Notes on formation energy and band gap of crystals of space group P2 that contain oxygen

I used GPAW with r2SCAN to calculate the formation energy and band gap of the 7 crystals of space group P2 that contain oxygen in this table. The mean atomic mass needs no calculation beyond the formula itself.

\begin{tabular}{lrrr}
\hline
crystal & formation energy (eV/atom) & band gap (eV) & mean atomic mass (u) \\
\hline
HfTiNbMoO8 & -2.94 & 0.29 & 45.3 \\
TaAl2BiO8 & -2.52 & 2.19 & 47.7 \\
YScNb2O8 & -3.42 & 4.04 & 37.3 \\
TiSiGeO6 & -2.58 & 4.75 & 27.2 \\
HfSiGeO6 & -2.66 & 5.10 & 41.7 \\
Si3GeO8 & -2.49 & 5.13 & 23.7 \\
ZrSiGeO6 & -2.66 & 5.19 & 32.0 \\
\hline
\end{tabular}

On the whole, the band gap is smaller where the mean atomic mass is higher. I note TaAl2BiO8 against HfTiNbMoO8 as an exception: the mean atomic mass is 47.7 u vs. 45.3 u, so the mean atomic mass of TaAl2BiO8 is higher, while its band gap, 2.19 eV, is larger than the 0.29 eV I get for HfTiNbMoO8. I find no consistent direction in band gap when one element moves down its group: TiSiGeO6 4.75 eV, ZrSiGeO6 5.19 eV, HfSiGeO6 5.10 eV. Whether every crystal here can actually be made is not something these calculations show. Some are only known on paper.